For 10 crystals that contain silicon, the mean nearest-neighbour distance and density of states near the Fermi level were calculated with VASP at the PBEsol level and are given in the table.

```
crystal            mean nearest-neighbour distance (Å)  DOS within 0.2 eV of the Fermi level (states/eV per atom)
NbWSi2 (Pmc2_1)                                   2.51                                                        0.7
Co2SiGe (P2_1/m)                                  2.28                                                        0.6
HfTiNb2Si4 (Pm)                                   2.50                                                        0.5
Hf2SiGe (Pmmm)                                    2.71                                                        0.4
Pt2SiPb (Pmc2_1)                                  2.48                                                        0.4
Co2IrRuSi4 (Pm)                                   2.33                                                        0.4
Hf2NiPtSi4 (Pm)                                   2.50                                                        0.3
CoPdRuSi6 (Imm2)                                  2.32                                                        0.2
Si3Ge5Pb2 (I-4m2)                                 2.48                                                        0.1
SiGe3Sn2 (Imm2)                                   2.52                                                        0.1
```

Hf2SiGe has the largest mean nearest-neighbour distance (2.71 Å) and Co2SiGe the smallest (2.28 Å). No clear relation between the mean nearest-neighbour distance and the density of states near the Fermi level can be seen in this table. Although NbWSi2 and Hf2NiPtSi4 are close in mean nearest-neighbour distance, at 2.51 Å and 2.50 Å, their density of states near the Fermi level values of 0.7 states/eV per atom and 0.3 states/eV per atom are clearly different.